The table below lists the distance to the site's neighbours and substitution energy of 11 calcium-doped crystals, calculated with MACE-MPA-0 in MACE.

| crystal | crystal structure | defect | mean distance to neighbours (Å) | substitution energy (eV) |
|---|---|---|---|---|
| Y3ScCu4 | Im-3m | Ca-doped, cell of 32 atoms | 3.1678 | 0.087 |
| BaNi2P4 | I4/mmm | Ca-doped, cell of 28 atoms | 3.5261 | 0.803 |
| BaNaPdH3 | P6_3/mmc | Ca-doped, cell of 36 atoms | 2.3302 | −0.913 |
| Sc2CdS4 | spinel | Ca-doped, cell of 28 atoms | 2.6414 | −2.464 |
| SrLu2O4 | Cmcm | Ca-doped, cell of 28 atoms | 2.5319 | −0.131 |
| SrHfC3N6 | R3 | Ca-doped, cell of 44 atoms | 2.4805 | −0.097 |
| ZrO2 | P4_2/nmc | Ca-doped, cell of 48 atoms | 2.3043 | 4.559 |
| SnS | Pnma | Ca-doped, cell of 32 atoms | 2.7803 | −2.726 |
| YP5 | P2_1/m | Ca-doped, cell of 36 atoms | 3.0289 | 1.093 |
| LuF3 | P-3m1 | Ca-doped, +1.2% biaxial strain in the (0001) plane, cell of 36 atoms | 2.3669 | 3.317 |
| InCuSe2 | I-42d | Ca-doped, cell of 32 atoms | 2.7984 | −2.108 |

No clear relation between the substitution energy and the distance to the site's neighbours is apparent in this table. Values of the distance to the site's neighbours extend from 3.5261 Å in the case of Ca-doped BaNi2P4 to 2.3043 Å in the case of Ca-doped ZrO2.